### Defect formation energy, maximum shift of a host atom and outward shift of the neighbours of zirconium vacancies in crystals that contain oxygen

The table covers 13 zirconium vacancies in crystals that contain oxygen. Its columns give the defect formation energy, maximum shift of a host atom and outward shift of the neighbours, as calculated with PBEsol in VASP.

```
crystal    crystal structure                                                               defect  defect formation energy (eV)  max. shift of a host atom (Å)  mean outward shift of neighbours (Å)
Zr2HfTiO8                 Pm                           Zr vacancy (site 1 of 2), cell of 23 atoms                         14.07                           1.37                                 0.227
Zr2SiGeO8                I-4                           Zr vacancy (site 2 of 2), cell of 23 atoms                         16.73                           0.48                                 0.202
ZrTiO4                I4_1/a                                         Zr vacancy, cell of 23 atoms                         16.42                           0.40                                 0.230
Zr3HfO8                I-42m                           Zr vacancy (8-fold site), cell of 23 atoms                         16.88                           0.28                                 0.127
ZrO2                    Ccce  Zr vacancy, +2% biaxial strain in the (110) plane, cell of 23 atoms                         16.41                           0.28                                 0.212
Zr3SiO8                P-43m                                         Zr vacancy, cell of 47 atoms                         16.38                           0.26                                 0.014
Mg2ZrO4                 Imma                                         Zr vacancy, cell of 27 atoms                         15.87                           0.25                                 0.204
ZrSeO                 P4/nmm                                         Zr vacancy, cell of 23 atoms                          8.13                           0.20                                 0.203
ZrHfO4                  Cmmm                                         Zr vacancy, cell of 23 atoms                         17.63                           0.16                                 0.159
ZrTiNO                   R3m                                         Zr vacancy, cell of 27 atoms                          0.99                           0.15                                 0.050
Ba2ZrTiO6              Fm-3m                                         Zr vacancy, cell of 39 atoms                         15.50                           0.14                                 0.104
BaZrO3      cubic perovskite                                         Zr vacancy, cell of 39 atoms                         16.40                           0.14                                 0.086
Zr2CO                 P4/mmm                   Zr vacancy (next to 4 C and 2 O), cell of 31 atoms                          4.53                           0.07                                 0.054
```

- Among these crystals, the maximum shift of a host atom is largest for the Zr vacancy in Zr2HfTiO8 and smallest for the Zr vacancy in Zr2CO. The values are 1.37 Å and 0.07 Å.
- The maximum shift of a host atom and the outward shift of the neighbours tend to rise together. A larger maximum shift of a host atom usually goes with a larger outward shift of the neighbours.
- The Zr vacancy in Zr3SiO8 goes against this tendency when set beside the Zr vacancy in Ba2ZrTiO6. Its maximum shift of a host atom is larger (0.26 Å against 0.14 Å). Its outward shift of the neighbours is smaller (0.014 Å against 0.104 Å).
- The Zr vacancy in Zr3HfO8 and the Zr vacancy in ZrSeO likewise depart from the pattern. Although the Zr vacancy in Zr3HfO8 has a larger maximum shift of a host atom (0.28 Å versus 0.20 Å), its outward shift of the neighbours is smaller (0.127 Å versus 0.203 Å).
- The mean maximum shift of a host atom is 0.60 Å for the 3 crystals that contain hafnium. It is 0.24 Å for the rest.

Only neutral defects are considered. The pure elements serve as the source and sink of the exchanged atoms.